# Films with (0001) faces, mean nearest-neighbour distance, surface energy and work function

I ran PBE calculations in the unnamed plane-wave code for 8 films with (0001) faces, and the table collects their mean nearest-neighbour distance, surface energy and work function.

\begin{tabular}{lrrrrr}
\hline
crystal & crystal structure & film & mean nearest-neighbour distance (Å) & surface energy (J/m²) & work function (eV) \\
\hline
Os(0001) & hcp & 13.0 Å & 2.64 & 2.966 & 5.33 \\
Ru3Mo(0001) & P6\_3/mmc & 8.6 Å & 2.56 & 2.399 & 4.65 \\
InMo3Te3(0001) & P6\_3/m & 11.5 Å & 2.81 & 0.745 & 4.56 \\
MgCuO3(0001) & R-3 & 4.6 Å & 1.93 & 0.937 & 4.44 \\
Fe3Co2(0001) & R-3m & 12.3 Å & 2.39 & 2.602 & 4.39 \\
Sn3Bi2(0001) & P-3m1 & 21.0 Å & 3.14 & 0.213 & 3.95 \\
Nd(0001) & P6\_3/mmc & 5.9 Å & 3.52 & 0.656 & 3.04 \\
Li2AgGe(0001) & R-3m & 14.4 Å & 2.60 & 0.489 & 2.78 \\
\hline
\end{tabular}

The highest surface energy in the table belongs to Os(0001) (2.966 J/m²), the lowest to Sn3Bi2(0001) (0.213 J/m²). Where the surface energy is higher, the work function is usually larger too. Fe3Co2(0001) does not fit the trend. Compared with InMo3Te3(0001), its surface energy is higher (2.602 J/m² against 0.745 J/m²), while its work function is smaller (4.39 eV against 4.56 eV).